Computed work function and density of states near the Fermi level for films that contain tantalum

The table lists the work function and density of states near the Fermi level of 11 films that contain tantalum, calculated with r2SCAN in the unnamed plane-wave code. The crystal structures were relaxed beforehand with PBEsol.

| crystal | crystal structure | film | work function (eV) | DOS within 0.2 eV of the Fermi level (states/eV per atom) |
|---|---|---|---|---|
| TaSi3C4(11-20) | P3m1 | 4.7 Å | 4.411 | 0.1 |
| TiTa2NbO8(010) | Imm2 | 3.4 Å | 4.770 | 0.4 |
| TiTaCN(11-20) | R3m | 6.1 Å | 3.788 | 0.4 |
| TiTaSi4(100) | Amm2 | 7.1 Å | 4.728 | 0.4 |
| Ta2Ga3(100) | P4/m | 15.8 Å | 3.978 | 0.4 |
| TaNbC2(10-10) | R-3m | 3.6 Å | 3.606 | 0.5 |
| ZrTa4C5(100) | C2/m | 4.6 Å | 4.511 | 0.5 |
| TaTeS(001) | I-4m2 | 15.7 Å | 4.787 | 0.5 |
| Ta2Nb2C3(11-20) | R3m | 7.8 Å | 3.815 | 0.6 |
| Ta2NbTe6(010) | C2/m | 3.6 Å | 4.933 | 0.6 |
| Ti2Ta5W5Mo3(100) | – | 8 Å, Ti at the surface | 3.748 | 0.9 |

Knowing the work function of a crystal in this table says little about its density of states near the Fermi level.